### Exercise: density of states near the Fermi level and work function for films with (100) faces

This exercise uses 10 films with (100) faces. Their density of states near the Fermi level and work function come from calculations with PBEsol in GPAW. Before these calculations, the structures had been relaxed with LDA.

```
crystal            crystal structure                     film  DOS within 0.2 eV of the Fermi level (states/eV per atom)  work function (eV)
Al2GaAsN2(100)                 I-4m2                    5.1 Å                                                      0.146                 4.0
ZrPtSi2(100)                  Pmn2_1                    8.1 Å                                                      0.358                 4.2
NiSi(100)                       Pnma                   10.1 Å                                                      0.421                 4.9
MgSn(100)                       Pmmn                   10.6 Å                                                      0.431                 3.8
Sn(100)                     I4_1/amd                   17.3 Å                                                      0.482                 4.1
TiIrO4(100)                        –   10 Å, O at the surface                                                      0.579                 5.9
CoAuPb4(100)                    I422                    6.9 Å                                                      0.592                 3.6
Ti3Ir3Se2O10(100)                  –  10 Å, Se at the surface                                                      0.597                 5.8
InPd2As(100)                  Pmn2_1                    3.5 Å                                                      0.650                 4.3
TaW(100)                           –  11 Å, Ta at the surface                                                      1.064                 4.1
```

In this table, knowing the density of states near the Fermi level does not tell us much about the work function.